Calculations with PBE in Quantum ESPRESSO 7.5 gave the mean nearest-neighbour distance and density of 13 crystals of space group P6_3mc that contain carbon, which are collected in the table below. The mean atomic mass given in the table was not a result of the calculations but followed from the chemical formula.

```
crystal	mean atomic mass (u)	mean nearest-neighbour distance (Å)	density (g/cm³)
WC	97.9	2.01	12.728
TaC	96.5	2.09	11.403
HfC	95.3	2.16	10.040
HfNbAlC	77.6	2.39	8.277
GePbC2	76.0	2.07	8.196
SnC	65.4	2.20	6.599
WSiC2	59.0	1.94	8.319
TaSiC2	58.3	1.97	7.778
Zr3SiC4	43.7	2.00	5.091
MoSiC2	37.0	1.94	5.237
NbSiC2	36.3	1.97	4.845
ZrSiC2	35.8	1.96	4.413
VSiC2	25.8	1.91	3.855
```

The mean atomic mass and the density generally rose together: a higher mean atomic mass mostly went with a higher density. Compared with WSiC2, GePbC2 had a higher mean atomic mass, 76.0 u against 59.0 u, and yet a lower density, 8.196 g/cm³ against 8.319 g/cm³, contrary to the tendency.

With PBE, calculated volumes generally exceed measured ones by a small amount, so the densities come out somewhat low.